Calculated band gaps of crystals that contain oxygen

Using PBE in GPAW 26.7.0, we obtained the band gaps of 8 crystals that contain oxygen. The table shows them. Before these calculations, all structures had been relaxed with r2SCAN. The mean atomic mass follows directly from the composition. It is not computed.

| crystal | band gap (eV) | mean atomic mass (u) |
|---|---|---|
| ZrSi3O8 (Fmm2) | 4.9 | 25.3 |
| Sr2ZrHfO6 (Fm-3m) | 3.6 | 54.1 |
| CaZrO3 (cubic perovskite) | 3.2 | 35.9 |
| TiO2 (Pbcn) | 2.5 | 26.6 |
| SrSnO3 (I4/mcm) | 1.9 | 50.9 |
| TiNiO3 (R3c) | 1.2 | 30.9 |
| MgTiAl2O6 (P4/mmm) | 0.5 | 22.2 |
| IrMoO5 (Amm2) | 0.0 | 52.6 |

ZrSi3O8 has the largest band gap, 4.9 eV. IrMoO5 has the smallest band gap, 0.0 eV. No clear trend connects the band gap with the mean atomic mass in this set. For the 3 crystals that contain zirconium, the band gap averages 3.9 eV. The remaining crystals average 1.2 eV.